### Density, bulk modulus, volume per atom and elastic constant C44 for a set of crystals that contain nickel

The table below lists the density, bulk modulus, volume per atom and elastic constant C44 of 8 crystals that contain nickel, calculated with EAM in LAMMPS.

```
crystal     structure  density (g/cm³)  bulk modulus (GPa)  volume per atom (Å³)  C44 (GPa)
NiCu2Ag        P4/mmm             9.15              111.96                13.327       47.2
NiPd             P3m1            10.40              156.38                13.176       45.3
Co2NiPt        I4/mmm            13.14              196.00                11.742       92.0
Co3Ni3Pd           R3             9.34              170.87                11.669       52.1
Fe4CoNiPt2        R3m            13.01              224.25                11.665       62.6
Al2CoNi        I4/mmm             6.18              156.62                11.518      109.1
Fe4Co3Ni       P4/mmm             8.35              172.09                11.411      122.6
Co9Ni2Pt       P4/mmm            10.29              179.97                11.334       99.0
```

The lowest elastic constant C44 is obtained for NiPd (45.3 GPa) and the highest elastic constant C44 for Fe4Co3Ni (122.6 GPa). A higher elastic constant C44 mostly goes together with a smaller volume per atom in this table. An exception is found for NiCu2Ag and NiPd: NiCu2Ag has the higher elastic constant C44 of the two (47.2 GPa against 45.3 GPa), yet its volume per atom is larger (13.327 Å³ against 13.176 Å³).